For 13 crystals that contain tin, the maximum zone-centre phonon frequency without LO shift, formation energy and Young's modulus were calculated with SevenNet-0 using SevenNet 0.13.0. The results are tabulated below.

| crystal | structure | max. phonon at Γ, no LO shift (cm⁻¹) | formation energy (eV/atom) | Young's modulus (GPa) |
|---|---|---|---|---|
| Ti2SnPbO6 | Fm-3m | 786 | −2.269 | 213.2 |
| SiGe2SnO8 | P2/m | 830 | −1.845 | 298.1 |
| CuSn2O3 | Cmm2 | 484 | −1.054 | 29.0 |
| Ca2Hg3Sn | R-3m | 106 | −0.398 | 22.7 |
| Ge5SnPb4 | I-4m2 | 181 | 0.232 | 25.3 |
| In2Cd3SnO8 | Cm | 626 | −1.331 | 69.4 |
| NiSnSb2 | R3m | 226 | 0.072 | 17.8 |
| Ti5SnC6 | C2/m | 654 | −0.526 | 322.2 |
| SnSiO4 | C222_1 | 1011 | −2.093 | 30.3 |
| CuAg2Sn | P2_1/m | 165 | 0.010 | 30.9 |
| TiSnPb2O6 | P4mm | 813 | −1.888 | 77.9 |
| Sr2IrSnO6 | P4/mmm | 710 | −1.868 | 168.4 |
| Mg4GeSnO8 | P3m1 | 709 | −2.210 | 96.4 |

Ge5SnPb4 came out with the highest formation energy (0.232 eV/atom), while Ti2SnPbO6 had the lowest formation energy (−2.269 eV/atom). A higher formation energy tended to go with a lower maximum zone-centre phonon frequency without LO shift in this table. Against this tendency, the maximum zone-centre phonon frequency without LO shift of SiGe2SnO8 (830 cm⁻¹) was higher than that of Mg4GeSnO8 (709 cm⁻¹), even though SiGe2SnO8 had the higher formation energy (−1.845 eV/atom against −2.210 eV/atom). Mean formation energy: −1.820 eV/atom for the 8 crystals that contain oxygen, −0.122 eV/atom for the others.

Whether every one of these crystals can actually be made was not settled by the calculations, and some are known only on paper.